Below are 19 sulfur-doped crystals with their maximum gap near the Fermi level and distance to the site's neighbours. I computed every value in the unnamed plane-wave code at the PBE level.

\begin{tabular}{lrrrr}
\hline
crystal & crystal structure & defect & max. gap near the Fermi level (eV) & mean distance to neighbours (Å) \\
\hline
Sc3GaN4 & R-3m & S-doped, cell of 32 atoms & 0.51 & 2.40 \\
OsAsP & Pmn2\_1 & S-doped, cell of 24 atoms & 0.53 & 2.43 \\
Cs2SnI3Br3 & Fmm2 & S-doped, cell of 36 atoms & 0.67 & 2.48 \\
YSc5In2N8 & R3m & S-doped, cell of 48 atoms & 0.68 & 2.53 \\
Al3GaIn2N6 & P3m1 & S-doped, cell of 36 atoms & 0.69 & 2.33 \\
Sc5In2N7 & C2/m & S-doped, cell of 28 atoms & 0.86 & 2.46 \\
HfGe5N8 & Pm & S-doped, cell of 28 atoms & 0.86 & 2.27 \\
MgZn5O6 & P3m1 & S-doped, cell of 36 atoms & 0.91 & 2.27 \\
AgI & I-4m2 & S-doped, +3\% biaxial strain in the (001) plane, cell of 32 atoms & 1.18 & 2.45 \\
TiO2 & P4\_2/mnm & S-doped, cell of 24 atoms & 1.56 & 2.36 \\
Al2TeSe & – & S-doped, sheet, cell of 48 atoms & 1.65 & 2.40 \\
Si3Ge3N8 & Cc & S-doped, cell of 28 atoms & 1.94 & 2.22 \\
Al2InN3 & Cmc2\_1 & S-doped, cell of 36 atoms & 1.97 & 2.27 \\
ZrTi3O8 & C222 & S-doped, cell of 36 atoms & 2.03 & 2.39 \\
Mg2ZnO3 & P-3m1 & S-doped, cell of 54 atoms & 2.48 & 2.33 \\
AlN & zinc blende & S-doped, cell of 54 atoms & 3.13 & 2.22 \\
Si5GeN8 & Pm & S-doped, cell of 42 atoms & 3.17 & 2.14 \\
MgSeO4 & Cmcm & S-doped, cell of 36 atoms & 3.19 & 1.50 \\
SiO2 & P6\_322 & S-doped, cell of 36 atoms & 4.20 & 2.11 \\
\hline
\end{tabular}

In this table S-doped YSc5In2N8 reaches the largest distance to the site's neighbours, 2.53 Å, while S-doped MgSeO4 has the smallest distance to the site's neighbours, 1.50 Å. On the whole, a larger maximum gap near the Fermi level goes with a smaller distance to the site's neighbours in this table. Against this tendency, the distance to the site's neighbours of S-doped ZrTi3O8 (2.39 Å) is larger than that of S-doped HfGe5N8 (2.27 Å), although S-doped ZrTi3O8 has a larger maximum gap near the Fermi level (2.03 eV against 0.86 eV). S-doped Si5GeN8 and S-doped MgSeO4 have nearly the same maximum gap near the Fermi level (3.17 eV and 3.19 eV), but clearly different distance to the site's neighbours: 2.14 Å against 1.50 Å. Averaged over the 3 crystals that contain magnesium, the distance to the site's neighbours is 2.03 Å. For the rest it is 2.34 Å.